Basal-plane Drude plasma energy and Poisson's ratio of crystals that contain tantalum

I run PBEsol calculations in VASP 6.6.1 for 13 crystals that contain tantalum, and the table shows the resulting basal-plane Drude plasma energy and Poisson's ratio. I include the mean atomic mass for comparison, but it comes straight from the formula, not from the calculations.

```
crystal   structure  basal-plane Drude plasma energy (eV)  Poisson's ratio  mean atomic mass (u)
HfTa2C3      I4/mmm                                   6.7           0.2129                    96
TaNbRu2      P4/mmm                                   5.9           0.3461                   119
Ta2Al3Ni       R-3m                                   3.3           0.2162                    84
HfTaC2       P4/mmm                                   6.4           0.2086                    96
Ta3Nb        P4/mmm                                   8.7           0.3574                   159
TaCoRu2      P4/mmm                                   6.6           0.2969                   111
TiTaN          P3m1                                   2.9           0.2753                    81
TaVW2        P4/mmm                                   7.8           0.3567                   150
TaNbC2        P-6m2                                   5.6           0.3158                    74
TaNb      CsCl type                                   9.2           0.3777                   137
Ta2Nb     CdI2 type                                   7.1           0.3593                   152
Ta2NbCN2      P-6m2                                   4.6           0.2329                    82
TaNbC2        P-4m2                                   5.7           0.3518                    74
```

Of all the crystals here, TaNb comes out with the highest basal-plane Drude plasma energy (9.2 eV), while TiTaN has the lowest (2.9 eV). I see a tendency for the mean atomic mass to be higher in crystals whose basal-plane Drude plasma energy is higher. Compare TaNbC2 (P-4m2) with Ta2Al3Ni. The basal-plane Drude plasma energy is 5.7 eV for TaNbC2 (P-4m2) and 3.3 eV for Ta2Al3Ni. The mean atomic mass is 74 u and 84 u. So TaNbC2 (P-4m2) has the higher basal-plane Drude plasma energy and yet the lower mean atomic mass. HfTa2C3 and TaNbRu2 break the trend too: HfTa2C3 has the higher basal-plane Drude plasma energy (6.7 eV against 5.9 eV), yet its mean atomic mass of 96 u is lower than the 119 u of TaNbRu2.